Point defects in crystals that contain oxygen: change in volume per atom and distance to the site's neighbours

Using PBEsol in the unnamed code, we obtain the change in volume per atom and distance to the site's neighbours of 19 point defects in crystals that contain oxygen. The table below lists the results.

| crystal | crystal structure | defect | change in volume (%) | mean distance to neighbours (Å) |
|---|---|---|---|---|
| RbCOF3 | P2_1/c | Cs-doped, cell of 48 atoms | 1.9 | 3.2748 |
| Bi2SeO2 | I4/mmm | Co-doped, cell of 25 atoms | −1.3 | 1.8254 |
| SrSnO3 | Imma | Ge-doped, cell of 30 atoms | −2.7 | 1.9384 |
| MgZn4CdO6 | Cm | N-doped, cell of 24 atoms | −0.1 | 1.9797 |
| In2Si2O7 | C2/m | H-doped, cell of 44 atoms | 1.5 | 1.5330 |
| Ca3SnO | Pm-3m | As-doped, cell of 40 atoms | −0.9 | 3.3607 |
| MgTi2O5 | Cmcm | V-doped, cell of 48 atoms | −0.3 | 1.9448 |
| Si3GeO8 | C2 | Ga-doped, cell of 48 atoms | 1.2 | 1.8149 |
| SrCuO2 | P4/mmm | In-doped, cell of 32 atoms | 2.5 | 2.0695 |
| NiAg2O2 | R-3m | 25% N | −1.2 | 1.8913 |
| LaVO4 | P2_1/c | W-doped, cell of 24 atoms | 1.2 | 1.8207 |
| Ca2SnO4 | Pbam | Ga-doped, cell of 56 atoms | −0.8 | 2.0656 |
| Zn3TeO6 | R3 | 16.7% Fe | 1.0 | 2.0598 |
| RbCeSeO | Pmm2 | 12.5% As, +1.2% biaxial strain in the (001) plane | 0.2 | 2.8322 |
| GdTaO4 | C2/c | P-doped, cell of 24 atoms | 3.7 | 2.4181 |
| YAlO3 | Pnma | Zn-doped, cell of 40 atoms | 1.6 | 2.0151 |
| AlBiO3 | R3c | Cd-doped, cell of 40 atoms | −1.5 | 2.4009 |
| WO3 | P6/mmm | 11.1% Ag | 0.0 | 1.9605 |
| LaN3O6 | R3m | 16.7% C | 0.9 | 1.2370 |

In this table, the distance to the site's neighbours does not follow the change in volume per atom in any clear way.